Computed values for films that contain nickel: surface energy and mean nearest-neighbour distance

Here we have 11 films that contain nickel. For each one the table gives the surface energy and mean nearest-neighbour distance. These are calculated values, from PBE runs in Quantum ESPRESSO.

| crystal | crystal structure | film | surface energy (J/m²) | mean nearest-neighbour distance (Å) |
|---|---|---|---|---|
| NiTe2(10-10) | CdI2 type | 6.6 Å | 0.355 | 2.542 |
| CoNiSiGe(100) | P2_1 | 13.7 Å | 0.845 | 2.337 |
| NiPdGe(001) | P4/nmm | 18.9 Å | 1.031 | 2.440 |
| Al2NiCu(110) | P4/mmm | 4.1 Å | 1.273 | 2.488 |
| YNi2Ge2(100) | I4/mmm | 8.1 Å | 1.461 | 2.457 |
| Ni2Ge(001) | Pnma | 10.9 Å | 1.546 | 2.392 |
| AlNi(110) | CsCl type | 14.3 Å | 1.586 | 2.478 |
| Hf2NiRu(110) | P4/mmm | 4.5 Å | 1.664 | 2.567 |
| CoNiPt2(110) | Pmmm | 4.4 Å | 1.727 | 2.564 |
| NbNi3(100) | I4/mmm | 5.5 Å | 2.564 | 2.508 |
| TiNiSi(100) | Pnma | 12.3 Å | 2.664 | 2.387 |

Look at the mean nearest-neighbour distance and surface energy columns side by side. No clear trend appears in this set.